We calculated the formation energy and lattice parameter a of 12 crystals of space group Pmmm that contain boron with PET-OMat-S in UPET 0.3.1. The table gives the values.

```
crystal    formation energy (eV/atom)  a (Å)
Zr2HfMoB8                      -0.831  3.140
Zr2NbMoB8                      -0.744  3.133
Zr2TaMoB8                      -0.741  3.128
Ti2TaNbB8                      -0.883  3.072
NbAlB4                         -0.328  3.063
TaMnB4                         -0.440  3.048
MnMoB4                         -0.275  3.040
VMnB4                          -0.495  3.002
Cr3TlB4                        -0.129  2.966
Cr3GaB4                        -0.339  2.949
Cr3AlB4                        -0.436  2.938
MnCrB4                         -0.310  2.925
```

In this set, the lattice parameter a was largest for Zr2HfMoB8, with 3.140 Å, and smallest for MnCrB4, with 2.925 Å. Crystals with a higher formation energy mostly had a smaller lattice parameter a.

MnMoB4 did not follow this tendency. Its formation energy was higher than that of Cr3AlB4 (-0.275 eV/atom against -0.436 eV/atom), yet its lattice parameter a was larger, at 3.040 Å against 2.938 Å. We compared the 4 crystals that contain chromium with the rest: their mean lattice parameter a was 2.945 Å, compared with 3.078 Å for the others.